**Gap between filled and empty levels and maximum atomic spin moment for a set of point defects in crystals that contain selenium**

This table contains gap between filled and empty levels and maximum atomic spin moment of 9 point defects in crystals that contain selenium. The values come from r2SCAN+rVV10 calculations run in VASP. Structures used here come from an earlier relaxation with r2SCAN+D3(BJ).

```json
[
  {"crystal": "WMoSe4", "crystal structure": "Pmmn", "defect": "6.25% Bi", "gap between filled and empty levels (eV)": 0.000, "max. spin moment of an atom (μB)": 0.18},
  {"crystal": "Mo2SeS3", "crystal structure": "Imm2", "defect": "Fe-doped, cell of 24 atoms", "gap between filled and empty levels (eV)": 0.000, "max. spin moment of an atom (μB)": 2.42},
  {"crystal": "WMoSeS3", "crystal structure": "Cm", "defect": "Fe-doped, cell of 24 atoms", "gap between filled and empty levels (eV)": 0.000, "max. spin moment of an atom (μB)": 2.38},
  {"crystal": "GeSnSe3S", "crystal structure": "P3m1", "defect": "P-doped, cell of 24 atoms", "gap between filled and empty levels (eV)": 0.000, "max. spin moment of an atom (μB)": 0.29},
  {"crystal": "W4TeSe4S3", "crystal structure": "P3m1", "defect": "Bi-doped, cell of 36 atoms", "gap between filled and empty levels (eV)": 0.000, "max. spin moment of an atom (μB)": 0.24},
  {"crystal": "AlSe", "crystal structure": "P-6m2", "defect": "P-doped, cell of 32 atoms", "gap between filled and empty levels (eV)": 0.000, "max. spin moment of an atom (μB)": 0.18},
  {"crystal": "MoSe2", "crystal structure": "P6_3/mmc", "defect": "25% V", "gap between filled and empty levels (eV)": 0.017, "max. spin moment of an atom (μB)": 1.10},
  {"crystal": "SbSeI", "crystal structure": "Pnma", "defect": "12.5% Te", "gap between filled and empty levels (eV)": 0.239, "max. spin moment of an atom (μB)": 0.40},
  {"crystal": "BiSeI", "crystal structure": "Pnma", "defect": "S-doped, cell of 24 atoms", "gap between filled and empty levels (eV)": 0.396, "max. spin moment of an atom (μB)": 0.44}
]
```

Averaged over the 4 entries that contain molybdenum, the maximum atomic spin moment is 1.52 μB, compared with 0.31 μB for the rest. Within this set, maximum atomic spin moment does not follow gap between filled and empty levels in any clear way.